Table of band gap and ionisation energy for films with (010) faces that contain tellurium

The band gap and ionisation energy shown here were obtained from r2SCAN calculations in the unnamed code for 13 films with (010) faces that contain tellurium. All crystals had first been relaxed with PBEsol, and these structures were then used for the calculations.

\begin{tabular}{lrrrr}
\hline
crystal & crystal structure & film & band gap (eV) & ionisation energy (eV) \\
\hline
Pt2TeSe2S(010) & Cm & 3.8 Å & 0.74 & 4.936 \\
LiTa2AgTe6(010) & C2/m & 7.3 Å & 0.17 & 5.041 \\
Ag2Te(010) & P2\_1/c & 6.6 Å & 0.68 & 4.989 \\
ZnCd3HgTe5(010) & Cm & 9.1 Å & 1.71 & 5.402 \\
GeSn4Te2S3(010) & R3m & 8.3 Å & 0.98 & 4.716 \\
GeTe2O6(010) & P2\_1/c & 6.9 Å & 3.04 & 6.890 \\
In4Te3O3(010) & Cm & 8.3 Å & 1.17 & 5.702 \\
Ge4Sn2Te3Se3(010) & Cm & 6.3 Å & 0.64 & 4.809 \\
Zn5TeSe2S2(010) & Imm2 & 8.0 Å & 2.02 & 5.434 \\
GeSnSb2Te5(010) & Cm & 6.1 Å & 0.62 & 4.388 \\
ZnBe2CdTe3Se(010) & Cm & 6.2 Å & 1.94 & 5.745 \\
ScGe2SbTe5(010) & Cm & 11.9 Å & 0.90 & 4.797 \\
Ge2BiSbTe5(010) & Cm & 6.1 Å & 0.75 & 4.508 \\
\hline
\end{tabular}

At the top end, the band gap of GeTe2O6(010) was 3.04 eV. At the bottom end was LiTa2AgTe6(010), with a band gap of 0.17 eV. I found that a larger band gap usually went together with a higher ionisation energy. An exception to this was GeSn4Te2S3(010): its band gap (0.98 eV) was larger than that of LiTa2AgTe6(010) (0.17 eV), but its ionisation energy (4.716 eV) was lower than that of LiTa2AgTe6(010) (5.041 eV). Averaged over the 3 crystals that contain zinc, the band gap was 1.89 eV. For the other crystals it was 0.97 eV.